The table lists the effective hole mass and band gap of 7 crystals that contain aluminium. All values were calculated with r2SCAN+rVV10 in VASP. The structures come from an earlier relaxation with LDA.

| crystal | structure | hole mass (mₑ) | band gap (eV) |
|---|---|---|---|
| AlGa2InSb4 | Ima2 | 0.09 | 0.451 |
| GaAlSb2 | Cm | 0.17 | 0.660 |
| AlGa5AsP5 | Cm | 0.25 | 0.808 |
| Y2Sc6AlInN10 | P1 | 0.55 | 0.851 |
| Al3SbAsP | Imm2 | 0.27 | 1.312 |
| Al4AsP3 | Amm2 | 0.33 | 1.562 |
| Al2CdTe4 | I-4 | 0.31 | 2.022 |

The effective hole mass is largest for Y2Sc6AlInN10 (0.55 mₑ) and smallest for AlGa2InSb4 (0.09 mₑ). Crystals with a larger band gap mostly have a larger effective hole mass. The tendency does not hold for Al2CdTe4 and Y2Sc6AlInN10. The band gap of Al2CdTe4 is larger (2.022 eV, against 0.851 eV for Y2Sc6AlInN10). Its effective hole mass is smaller (0.31 mₑ, against 0.55 mₑ). Among the crystals, 3 contain gallium. On average, their effective hole mass is 0.17 mₑ. The remaining crystals average 0.36 mₑ. Calculations like these cannot tell whether every crystal here can be made. Some are known only on paper.